### Calculated Fermi velocity and volume per atom of crystals that contain tin

Here we look at 7 crystals that contain tin. Their Fermi velocity and volume per atom, as listed below, are results of calculations with rev-vdW-DF2, performed in Quantum ESPRESSO 7.5. Unlike the other columns, the mean atomic mass does not come from the calculations but from the formula of each crystal.

| crystal | structure | mean atomic mass (u) | mean Fermi velocity (×10⁵ m/s) | volume per atom (Å³) |
|---|---|---|---|---|
| CuSnO2 | P4mm | 53.6 | 4.12 | 15.645 |
| TaSiSnC | R3m | 84.9 | 4.59 | 16.339 |
| Si2SnC | R3m | 46.7 | 9.16 | 17.104 |
| TaGeSnC | P3m1 | 96.1 | 6.20 | 19.620 |
| SiSn2C | R3m | 69.4 | 6.95 | 20.374 |
| SiSnAsP | R3m | 63.2 | 10.20 | 22.788 |
| SnTeSe | P3m1 | 108.4 | 7.25 | 27.913 |

The Fermi velocity ranges from 4.12 ×10⁵ m/s for CuSnO2 to 10.20 ×10⁵ m/s for SiSnAsP. Broadly speaking, the Fermi velocity increases with the volume per atom in this set, so that a larger volume per atom generally means a higher Fermi velocity. Not every crystal fits this picture. For SiSn2C the volume per atom is 20.374 Å³, which is larger than the 17.104 Å³ of Si2SnC, but for Si2SnC the Fermi velocity is 9.16 ×10⁵ m/s, and that of SiSn2C, 6.95 ×10⁵ m/s, is lower. It is useful to divide the table into two groups. For the 4 crystals that contain silicon, the mean Fermi velocity is 7.72 ×10⁵ m/s. For the other crystals it is 5.86 ×10⁵ m/s.

Whether all of these crystals can be made is a question that calculations of this kind do not answer. Some of them exist only on paper.